# Computed elastic constant C44 and formation energy across crystals that contain neodymium

Collected below are 10 crystals that contain neodymium and their elastic constant C44 and formation energy, each value the result of a MACE-MPA-0 calculation in MACE 0.3.16.

| crystal | structure | C44 (GPa) | formation energy (eV/atom) |
|---|---|---|---|
| NdMn6Si6 | P6/mmm | 86.4 | -0.412 |
| NdTiSO2 | P4/mmm | 22.7 | -2.554 |
| Ba2NdIn | Heusler | 18.6 | 0.016 |
| NaNdBiI | P4/mmm | 10.1 | -1.020 |
| NdB6 | Pm-3m | 62.9 | -0.491 |
| NaNdTa2O6 | Fm-3m | 31.9 | -2.821 |
| LiNdSO | P4/nmm | 33.8 | -2.466 |
| NdAuPb | P6_3mc | 41.1 | -0.661 |
| NdCoAuSi3 | P-6m2 | 13.0 | -0.376 |
| NdAuIrSi3 | P-6m2 | 7.0 | -0.423 |

Ba2NdIn tops the list for formation energy with 0.016 eV/atom, while NaNdTa2O6 comes last with -2.821 eV/atom. No clear pattern links elastic constant C44 and formation energy among these crystals. On average, the formation energy comes to -2.614 eV/atom for the 3 crystals that contain oxygen, and to -0.481 eV/atom for the rest.